**Table of crystals of space group P6/mmm with their density and volume per atom**

Below you'll find density and volume per atom for 9 crystals of space group P6/mmm. These are calculated values (PBE, run in VASP 6.6.1).

| crystal | density (g/cm³) | volume per atom (Å³) |
|---|---|---|
| GaAs4 | 4.35 | 28.2 |
| ScSi2 | 3.31 | 16.9 |
| Hf4Si | 7.53 | 32.8 |
| B6I | 2.56 | 17.8 |
| NaTiB4 | 3.15 | 10.0 |
| CrB5 | 4.35 | 6.8 |
| NaAg2I3 | 4.56 | 37.6 |
| ZnCd3Se2S2 | 5.17 | 25.1 |
| RbBr | 2.90 | 47.4 |

At the top end for density is Hf4Si with 7.53 g/cm³. At the bottom is B6I with 2.56 g/cm³. Comparing the density with the volume per atom across the table, there is no clear pattern. For reference: take the mean atomic mass in u, divide by the volume per atom in Å³, and multiply by 1.6605. That gives the density in g/cm³.